# Table of minimum direct gap and effective hole mass for crystals that contain yttrium

Here you'll find 6 crystals that contain yttrium. For each, the minimum direct gap and effective hole mass were calculated with rSCAN in VASP. The crystal structures were relaxed with PBE before these calculations. Calculations like these don't show whether all of these crystals can actually be made, and some of them exist only on paper.

| crystal | minimum direct gap (eV) | hole mass (mₑ) |
|---|---|---|
| Y3Al2InN6 (P3m1) | 1.5 | 0.5 |
| YSc2In2N5 (R3m) | 1.6 | 0.4 |
| Y2Se2S (P-6m2) | 1.9 | 0.3 |
| LaYGa2O6 (P4/mmm) | 3.6 | 0.9 |
| YAl3O6 (Pm) | 4.2 | 2.7 |
| YScO3 (P3m1) | 4.4 | 1.0 |

On the whole, a larger effective hole mass goes along with a larger minimum direct gap in this table. Y3Al2InN6 and Y2Se2S go against the trend. With 0.5 mₑ against 0.3 mₑ, Y3Al2InN6 has the larger effective hole mass, yet its minimum direct gap of 1.5 eV is smaller than the 1.9 eV of Y2Se2S. For the 3 crystals that contain oxygen, the mean minimum direct gap comes to 4.1 eV. The remaining crystals average 1.7 eV. The minimum direct gap ranges from 1.5 eV for Y3Al2InN6 up to 4.4 eV for YScO3.